With SevenNet 0.13.0, the shear modulus and transverse speed of sound were computed at the SevenNet-l3i5 level for 10 crystals that contain tin, which are collected in the following table.

```
crystal             shear modulus (GPa)  transverse speed of sound (km/s)
Cu6SnSb (P4/mmm)                  19.03                              1.47
Ni4CuAuSn2 (Amm2)                 30.02                              1.68
Mn3Ni3Sn2 (Amm2)                  42.48                              2.20
BaHf2SnO6 (Pmm2)                  43.55                              2.33
Si4GeSnO12 (C2)                   28.33                              2.97
Mg4Si2GeSnO12 (P1)                38.09                              3.25
ZrHf2SnO8 (Cmmm)                  88.78                              3.45
Hf2SiSnO8 (Pmmn)                 107.17                              3.74
HfSiGeSnO8 (Pmmm)                100.63                              3.88
Mg2SiSnN4 (C2)                    73.95                              4.21
```

A tendency is seen for the shear modulus to be higher where the transverse speed of sound is higher. Against this tendency, the shear modulus of Si4GeSnO12 (28.33 GPa) is lower than that of Mn3Ni3Sn2 (42.48 GPa), even though the transverse speed of sound of Si4GeSnO12 (2.97 km/s) is higher than that of Mn3Ni3Sn2 (2.20 km/s).